## Films that contain fluorine, band gap and surface energy

Below are band gap and surface energy of 9 films that contain fluorine, calculated with WC using SIESTA 5.4.2.

| crystal | crystal structure | film | band gap (eV) | surface energy (J/m²) |
|---|---|---|---|---|
| Na2LiF3(10-10) | P-3m1 | 11.0 Å | 5.3 | 0.812 |
| LuF3(11-20) | P-3m1 | 5.8 Å | 6.5 | 0.583 |
| CaHgI2F2(11-20) | R-3m | 7.8 Å | 2.2 | 0.177 |
| ZnSnF6(10-10) | R-3 | 7.6 Å | 1.7 | 0.766 |
| LaOF(11-20) | R-3m | 8.0 Å | 4.3 | 0.968 |
| Cs4PF(100) | Pmn2_1 | 11.4 Å | 0.0 | 0.259 |
| ZnF2(110) | rutile | 6.7 Å | 3.8 | 0.503 |
| LiAgF2(100) | Pmn2_1 | 9.4 Å | 1.0 | 0.394 |
| SrF2(311) | fluorite | 10.6 Å | 5.8 | 1.056 |

The surface energy and the band gap tend to move together: higher surface energy, larger band gap. LaOF(11-20) breaks the pattern relative to LuF3(11-20), with a higher surface energy (0.968 J/m² vs 0.583 J/m²) but a smaller band gap (4.3 eV vs 6.5 eV).

ZnSnF6(10-10) and ZnF2(110) also break the trend: ZnSnF6(10-10) has the higher surface energy (0.766 J/m² against 0.503 J/m²), yet its band gap is smaller (1.7 eV against 3.8 eV). LuF3(11-20) has the largest band gap (6.5 eV), Cs4PF(100) the smallest (0.0 eV).